Point defects in crystals that contain strontium: maximum gap near the Fermi level and defect formation energy

Each row gives maximum gap near the Fermi level and defect formation energy for one of 7 point defects in crystals that contain strontium. The values come from LDA calculations in Quantum ESPRESSO 7.5.

| crystal | crystal structure | defect | max. gap near the Fermi level (eV) | defect formation energy (eV) |
|---|---|---|---|---|
| Ba3SrTa2O9 | P-3m1 | O vacancy (6-fold site), cell of 29 atoms | 2.4 | 6.71 |
| Ba2Sr2RuMoO8 | Amm2 | Ba vacancy (site 2 of 2), cell of 27 atoms | 0.3 | 5.13 |
| Ba2SrTi3O9 | P4mm | Li interstitial, cell of 31 atoms | 2.0 | 0.31 |
| SrF2 | fluorite | Sr vacancy, cell of 23 atoms | 7.1 | 2.20 |
| BaSrTi2O6 | Cm | Ti vacancy (site 1 of 2), cell of 29 atoms | 1.7 | 15.65 |
| Sr4SiIBr3 | P-43m | Br-on-Si antisite, cell of 36 atoms | 0.3 | -2.75 |
| Sr2CaF6 | P-3m1 | Sr-on-Ca antisite, cell of 36 atoms | 6.9 | 0.03 |

We find no clear trend of the maximum gap near the Fermi level with the defect formation energy in this set. Of the crystals listed, 4 contain oxygen. Their mean maximum gap near the Fermi level is 1.6 eV, against 4.8 eV for the others. All defects are neutral, and their energies refer to atoms exchanged with the pure elements.